## Crystals that contain oxygen compared by minimum direct gap and effective hole mass

This table collects 7 crystals that contain oxygen together with their minimum direct gap and effective hole mass. The values come from calculations with MS2, run in VASP. A different method, r2SCAN, was used earlier to relax the crystal structures. The mean atomic mass only depends on which atoms are in the formula, so it is not part of the calculated results.

| crystal | structure | mean atomic mass (u) | minimum direct gap (eV) | hole mass (mₑ) |
|---|---|---|---|---|
| TlSbO3 | R-3 | 75 | 1.207 | 2.346 |
| WSnO5 | C2 | 55 | 2.633 | 3.091 |
| Zr2SiGeO8 | I-4 | 34 | 4.618 | 1.533 |
| ZrTiO4 | P2_12_12 | 34 | 3.118 | 1.612 |
| Lu2Si2O7 | Fd-3m | 47 | 5.604 | 1.330 |
| ZrSiO4 | P2_12_12 | 31 | 3.544 | 1.529 |
| ZrHfTi2O8 | Cmm2 | 41 | 2.780 | 2.262 |

Crystals with a larger effective hole mass mostly have a smaller minimum direct gap. WSnO5 and TlSbO3 go against this. With 3.091 mₑ, WSnO5 has the larger effective hole mass (for TlSbO3 it is 2.346 mₑ), but the minimum direct gap of WSnO5, 2.633 eV, is larger than that of TlSbO3, 1.207 eV.